### Mean nearest-neighbour distance and effective hole mass of crystals that contain molybdenum

Listed here are 13 crystals that contain molybdenum together with their mean nearest-neighbour distance and effective hole mass, each value having been calculated at the r2SCAN+rVV10 level in VASP 6.6.1.

\begin{tabular}{lrrr}
\hline
crystal & structure & mean nearest-neighbour distance (Å) & hole mass (mₑ) \\
\hline
WMo3Se3S5 & Pm & 2.434 & 0.823 \\
WMoSe2S2 & Pm & 2.448 & 0.793 \\
WMo3Se2S6 & Imm2 & 2.424 & 0.780 \\
Mo4TeS7 & R3m & 2.431 & 0.886 \\
Mo2SeS3 & P2\_1/m & 2.422 & 0.817 \\
MoTe2 & R3m & 2.724 & 1.369 \\
MoS2 & R3m & 2.404 & 0.733 \\
W3MoS8 & Imm2 & 2.403 & 0.693 \\
WMoSe3S & P3m1 & 2.491 & 0.856 \\
W2MoTe6 & P3m1 & 2.726 & 1.307 \\
Mo4Te5Se3 & Cm & 2.617 & 1.529 \\
Mo4Te7Se & Cm & 2.677 & 1.582 \\
MoS2 & P6\_3/mmc & 2.403 & 0.733 \\
\hline
\end{tabular}

A larger effective hole mass is usually accompanied by a larger mean nearest-neighbour distance in this table. Not every crystal fits. Mo4TeS7 has a larger effective hole mass than WMoSe2S2 (0.886 mₑ against 0.793 mₑ), but a smaller mean nearest-neighbour distance (2.431 Å against 2.448 Å).

Calculations of this kind do not show whether all of these crystals can be made, and some of them exist only on paper.